## Calculated ionisation energy, minimum direct gap, surface energy and mean nearest-neighbour distance of films that contain rubidium

This section treats 13 films that contain rubidium. The table gives their ionisation energy, minimum direct gap, surface energy and mean nearest-neighbour distance, each computed with PBEsol in VASP.

```
crystal,crystal structure,film,ionisation energy (eV),minimum direct gap (eV),surface energy (J/m²),mean nearest-neighbour distance (Å)
RbBa2PCl2(11-20),P-6m2,6.7 Å,2.468,0.49,0.5,3.0593
Rb2Se(111),antifluorite,18.4 Å,3.098,1.96,0.2,3.4399
RbSn3(0001),P6_3/mmc,5.4 Å,3.478,0.51,0.3,3.2371
RbTiPBr2(11-20),P-6m2,4.2 Å,3.525,0.61,0.2,2.5496
Rb2CO3(10-11),P6_3/mcm,4.1 Å,3.540,2.80,0.1,1.7977
Cs2RbKS6(010),Cm,15.3 Å,4.473,1.39,0.2,2.5478
RbKS3(100),Cmc2_1,11.0 Å,4.657,1.42,0.3,2.5096
RbBr(110),rock salt,4.8 Å,5.720,4.13,0.2,3.2540
RbKIBr(110),P4/mmm,13.8 Å,5.795,4.05,0.1,3.4216
RbCl(001),rock salt,16.4 Å,6.052,4.80,0.1,3.2521
RbK2Cl3(110),I4/mmm,9.5 Å,6.136,4.90,0.1,3.1232
RbC2N3(100),Pbcm,8.6 Å,6.266,4.50,0.2,1.4877
RbSO2F(001),P2_1/m,6.8 Å,6.330,4.42,0.1,1.8258
```

The ionisation energy and the minimum direct gap largely move together: where the ionisation energy is higher, the minimum direct gap is usually larger too. RbTiPBr2(11-20) and Rb2Se(111) depart from the trend. With an ionisation energy of 3.525 eV, RbTiPBr2(11-20) exceeds Rb2Se(111) (3.098 eV), yet the minimum direct gap of RbTiPBr2(11-20), 0.61 eV, is smaller than that of Rb2Se(111), 1.96 eV.